**Computed maximum atomic spin moment, volume per atom and formation energy for crystals of space group Fm-3m**

Calculations with PBE, run in VASP, provide the maximum atomic spin moment, volume per atom and formation energy of the 11 crystals of space group Fm-3m below. The mean atomic mass listed here derives from the formula and needs no calculation.

| crystal | max. spin moment of an atom (μB) | volume per atom (Å³) | formation energy (eV/atom) | mean atomic mass (u) |
|---|---|---|---|---|
| Ti2MnPd20C6 | 3.9 | 13.20 | 0.23 | 81 |
| Sr2FeRuO6 | 3.4 | 12.27 | -1.90 | 43 |
| Mn11Rh3Ir | 3.4 | 14.61 | 0.30 | 74 |
| Ti6Cd16Fe7 | 2.6 | 18.46 | 0.21 | 85 |
| Li6CoCl8 | 2.5 | 18.12 | -1.58 | 26 |
| Nb6Mn8Be15 | 1.8 | 11.07 | -0.13 | 39 |
| V2Co21B6 | 1.6 | 9.69 | -0.25 | 48 |
| Mn6AlGaC2 | 1.4 | 11.01 | -0.20 | 45 |
| Zr9Ga14Fe7 | 0.0 | 16.87 | -0.41 | 73 |
| Zn7Ni9Sb8 | 0.0 | 16.80 | -0.19 | 82 |
| Ti6Al16Ni7 | 0.0 | 14.19 | -0.56 | 39 |

The table places Mn11Rh3Ir at the top in formation energy with 0.30 eV/atom and Sr2FeRuO6 at the bottom with -1.90 eV/atom. In most pairs of crystals, the one with the higher mean atomic mass also has the higher formation energy.

Zr9Ga14Fe7 runs against this trend. Its mean atomic mass is higher than that of Nb6Mn8Be15 (73 u against 39 u), yet its formation energy is lower (-0.41 eV/atom against -0.13 eV/atom). Among the crystals that contain manganese, 4 in number, the formation energy averages 0.05 eV/atom. Among the rest it averages -0.67 eV/atom.